### Crystals of space group Pm that contain selenium: calculated lattice parameter c, mean nearest-neighbour distance and band gap

The table below summarises the lattice parameter c, mean nearest-neighbour distance and band gap of 6 crystals of space group Pm that contain selenium. All values were obtained from rVV10 calculations performed in Quantum ESPRESSO 7.5.

\begin{tabular}{lrrr}
\hline
crystal & c (Å) & mean nearest-neighbour distance (Å) & band gap (eV) \\
\hline
Cd3SnTe2Se2 & 12.094 & 2.9160 & 0.0 \\
SnPb3Te2Se2 & 12.751 & 3.0694 & 0.3 \\
GeSnTeSe & 11.800 & 2.7761 & 0.4 \\
Ge2Sn2TeSe2S & 11.376 & 2.6894 & 0.4 \\
Ge3SnTe2Se2 & 11.802 & 2.7439 & 0.5 \\
GeSnSeS & 11.255 & 2.6250 & 0.6 \\
\hline
\end{tabular}

Across the table, the lattice parameter c spans from 11.255 Å in GeSnSeS up to 12.751 Å in SnPb3Te2Se2. On the whole, the data show a positive tendency, with a larger lattice parameter c mostly found alongside a larger mean nearest-neighbour distance. GeSnTeSe and Ge3SnTe2Se2 run counter to this tendency. The mean nearest-neighbour distance of GeSnTeSe (2.7761 Å) exceeds that of Ge3SnTe2Se2 (2.7439 Å), whereas the lattice parameter c of GeSnTeSe (11.800 Å) is smaller than that of Ge3SnTe2Se2 (11.802 Å).

Whether all of these crystals can actually be prepared is not addressed by calculations of this type, and several exist only in theory.